Table of substitution energy and maximum gap near the Fermi level for sulfur-doped crystals

The table lists the substitution energy and maximum gap near the Fermi level of 11 sulfur-doped crystals. All values were calculated with PBE in GPAW 26.7.0.

| crystal | crystal structure | defect | substitution energy (eV) | max. gap near the Fermi level (eV) |
|---|---|---|---|---|
| Sr2NCl | R-3m | S-doped, cell of 28 atoms | -1.6 | 1.86 |
| BP | I-4m2 | S-doped, +1.6% biaxial strain in the (001) plane, cell of 32 atoms | 1.8 | 0.85 |
| GeSe | – | S-doped, sheet, cell of 36 atoms | 0.0 | 1.15 |
| BAs | wurtzite | S-doped, −2% biaxial strain in the (0001) plane, cell of 36 atoms | 1.5 | 1.04 |
| ZnO | rock salt | S-doped, cell of 32 atoms | 2.6 | 0.65 |
| B2PN | Cm | S-doped, cell of 24 atoms | 2.1 | 0.74 |
| AlP | zinc blende | S-doped, cell of 54 atoms | 0.3 | 1.63 |
| MgHgSe2 | P-4m2 | S-doped, cell of 32 atoms | -0.1 | 0.64 |
| SrMg2N2 | P-3m1 | S-doped, cell of 30 atoms | -0.4 | 1.61 |
| Mg2PCl | R3m | S-doped, +1.2% biaxial strain in the (0001) plane, cell of 28 atoms | 0.3 | 0.62 |
| RbCl | R-3m | S-doped, +1% biaxial strain in the (111) plane, cell of 32 atoms | 3.4 | 3.66 |

Of all the crystals, S-doped RbCl has the largest maximum gap near the Fermi level (3.66 eV). S-doped Mg2PCl has the smallest maximum gap near the Fermi level (0.62 eV). In this table, the maximum gap near the Fermi level and the substitution energy do not seem to be related. For maximum gap near the Fermi level, S-doped ZnO and S-doped MgHgSe2 are almost equal (0.65 eV and 0.64 eV). For substitution energy, they are clearly apart (2.6 eV and -0.1 eV). Each defect is neutral. Its energy is for atoms taken from or given to the pure elements.